## Computed band gap, volume per atom and density of crystals that contain selenium

We calculated the band gap, volume per atom and density of 11 crystals that contain selenium with PBE in the unnamed plane-wave code. The table reports the results. Unlike the other columns, the mean atomic mass requires no calculation beyond the formula.

| crystal | band gap (eV) | volume per atom (Å³) | mean atomic mass (u) | density (g/cm³) |
|---|---|---|---|---|
| SnPbSe2 (P4/mmm) | 0.0 | 28.999 | 121.0 | 6.927 |
| Hg4TeSe3 (P-43m) | 0.0 | 32.162 | 145.9 | 7.531 |
| Hg5Te3Se2 (R3m) | 0.0 | 34.329 | 154.4 | 7.467 |
| ZnPbSe2 (I4/mcm) | 0.0 | 24.168 | 107.6 | 7.395 |
| InGeBiSe4 (I-4m2) | 0.0 | 26.807 | 101.8 | 6.303 |
| Ta4InTe4Se4 (F-43m) | 0.0 | 26.845 | 128.1 | 7.922 |
| Zn2CdHgSe4 (Pm) | 0.1 | 26.750 | 95.0 | 5.894 |
| ZrHfSe4 (P-4m2) | 0.3 | 24.114 | 97.6 | 6.721 |
| HgSnPb4Se6 (P-3m1) | 0.3 | 28.652 | 135.2 | 7.833 |
| LiInSe2 (I-42d) | 1.6 | 27.049 | 69.9 | 4.293 |
| CdSeO4 (Cmcm) | 1.8 | 15.180 | 42.6 | 4.656 |

Crystals with a higher mean atomic mass tend to have a larger volume per atom as well. The tendency does not hold for ZnPbSe2 and LiInSe2. Although the mean atomic mass is higher for ZnPbSe2, at 107.6 u compared with 69.9 u, its volume per atom of 24.168 Å³ is smaller than the 27.049 Å³ of LiInSe2. For the 3 crystals that contain tellurium, the mean volume per atom is 31.112 Å³. It is 25.215 Å³ for all other crystals. Volumes calculated with PBE are usually slightly larger than measured ones. As a result, the densities are slightly too low.